Fermi velocity and density of states near the Fermi level in elemental crystals

For 9 elemental crystals, we calculated the Fermi velocity and density of states near the Fermi level with rSCAN, using GPAW. The results are collected in the table that follows. These calculations start from structures that had already been relaxed, using PBE rather than the method applied here.

| crystal | mean Fermi velocity (×10⁵ m/s) | DOS within 0.2 eV of the Fermi level (states/eV per atom) |
|---|---|---|
| Ni (fcc) | 3.4 | 1.276 |
| Ni (bcc) | 3.7 | 1.171 |
| Ru (hcp) | 6.9 | 0.793 |
| Ga (Cmce) | 7.9 | 0.201 |
| Mo (bcc) | 8.1 | 0.590 |
| Cu (hcp) | 10.2 | 0.315 |
| Cu (fcc) | 11.4 | 0.290 |
| Ag (hcp) | 13.3 | 0.279 |
| Sn (I4/mmm) | 15.9 | 0.508 |

There is a general tendency in the table for a higher Fermi velocity to go along with a lower density of states near the Fermi level. Compare Sn and Ga: the Fermi velocity is higher for Sn (15.9 ×10⁵ m/s, against 7.9 ×10⁵ m/s), while the density of states near the Fermi level is higher (0.508 states/eV per atom, against 0.201 states/eV per atom). No crystal here exceeds Sn in Fermi velocity, which reaches 15.9 ×10⁵ m/s, and none falls below Ni (fcc), at 3.4 ×10⁵ m/s.